This screening covered 15 crystals of space group Ama2. Their mean nearest-neighbour distance and minimum direct gap were computed with r2SCAN in VASP and are collected in the table. Mean atomic masses were not computed in this study but derived from the formulas.

| crystal | mean nearest-neighbour distance (Å) | mean atomic mass (u) | minimum direct gap (eV) |
|---|---|---|---|
| BaMgS2O7 | 1.715 | 30.7 | 0.903 |
| LiHS | 1.721 | 13.3 | 3.974 |
| Ag2GePbSe4 | 2.502 | 101.4 | 1.399 |
| BaHgGeSe4 | 2.533 | 103.8 | 1.639 |
| ZnAg2SnS4 | 2.398 | 66.0 | 0.458 |
| KTaCu2Se4 | 2.553 | 82.9 | 1.909 |
| Ag2GePbS4 | 2.373 | 78.0 | 1.796 |
| SiO2 | 1.611 | 20.0 | 6.385 |
| BaMgTe2O7 | 1.989 | 48.1 | 2.731 |
| SiGe | 2.378 | 50.4 | 0.675 |
| Sr2SnS4 | 2.547 | 60.3 | 3.086 |
| In2PbO4 | 2.080 | 71.5 | 2.945 |
| CaCO3 | 1.503 | 20.0 | 5.595 |
| Ag2GePbTe4 | 2.703 | 125.7 | 0.846 |
| CdCu2SiTe4 | 2.597 | 97.2 | 0.538 |

The mean nearest-neighbour distance ranges from 1.503 Å for CaCO3 to 2.703 Å for Ag2GePbTe4. On the whole, the higher the mean atomic mass, the larger the mean nearest-neighbour distance. The trend has exceptions. Ag2GePbS4 has a higher mean atomic mass than Sr2SnS4 (78.0 u against 60.3 u), yet its mean nearest-neighbour distance, 2.373 Å, is smaller than that of Sr2SnS4, 2.547 Å. Down the group, the mean nearest-neighbour distance rises at each step: Ag2GePbS4 2.373 Å, Ag2GePbSe4 2.502 Å, Ag2GePbTe4 2.703 Å.